## Computed values of formation energy, mean nearest-neighbour distance and band gap, crystals that contain gallium

For 13 crystals that contain gallium, we calculated the formation energy, mean nearest-neighbour distance and band gap with PBE, using the unnamed code. The results are collected in the following table.

| crystal | structure | formation energy (eV/atom) | mean nearest-neighbour distance (Å) | band gap (eV) |
|---|---|---|---|---|
| La2GaFeO6 | R-3 | −2.490 | 2.087 | 0.5 |
| Ba2GaPO6 | Pmm2 | −2.273 | 1.919 | 0.3 |
| Al4GaBN6 | Cm | −1.012 | 1.799 | 3.7 |
| Ca4LiGaAs4 | Cm | −1.004 | 2.684 | 0.2 |
| ScGaN2 | P-4m2 | −0.938 | 2.027 | 1.8 |
| Zr4Al3Ga | Pmmm | −0.464 | 2.980 | 0.0 |
| AlGa4In3P8 | Pm | −0.367 | 2.414 | 1.0 |
| GaNi6SnP | P-6 | −0.342 | 2.334 | 0.0 |
| Ga2Ni6B | P-62m | −0.307 | 2.263 | 0.0 |
| AlGa2In2As5 | R3m | −0.306 | 2.531 | 0.0 |
| GaInTe2 | P4/mmm | −0.241 | 3.055 | 0.0 |
| GaIn5As3P3 | P31m | −0.239 | 2.545 | 0.0 |
| ZnGaCu2 | P4/mmm | −0.064 | 2.617 | 0.0 |

The mean nearest-neighbour distance is largest for GaInTe2 (3.055 Å) and smallest for Al4GaBN6 (1.799 Å). Crystals with a larger mean nearest-neighbour distance mostly have a smaller band gap. An exception: Ca4LiGaAs4 has a mean nearest-neighbour distance of 2.684 Å and GaNi6SnP one of 2.334 Å, so the mean nearest-neighbour distance of Ca4LiGaAs4 is larger. Even so, the band gap of Ca4LiGaAs4 (0.2 eV) is larger than that of GaNi6SnP (0.0 eV). Likewise, AlGa4In3P8 does not follow the tendency when set beside Ba2GaPO6. Its mean nearest-neighbour distance (2.414 Å) is larger than that of Ba2GaPO6 (1.919 Å), while its band gap (1.0 eV) is larger than that of Ba2GaPO6 (0.3 eV).